For 7 crystals that contain niobium, I calculated the band gap and mean nearest-neighbour distance with PW91, using ABINIT. The values are collected below.

```
crystal,band gap (eV),mean nearest-neighbour distance (Å)
NbAl3 (I4/mmm),0.00,2.726
LiNbO3 (R3c),3.51,1.926
ScNbO4 (P-4m2),1.91,2.012
KNbO3 (Amm2),2.17,2.078
KNbO3 (R3m),2.42,2.072
NbN (rock salt),0.00,2.213
NbAlO4 (P-4m2),2.20,1.910
```

Crystals with a larger band gap tend to have a smaller mean nearest-neighbour distance, although the trend is not strict. This does not hold for LiNbO3 and NbAlO4. Although the band gap of LiNbO3 is larger (3.51 eV compared with 2.20 eV), its mean nearest-neighbour distance is larger (1.926 Å compared with 1.910 Å).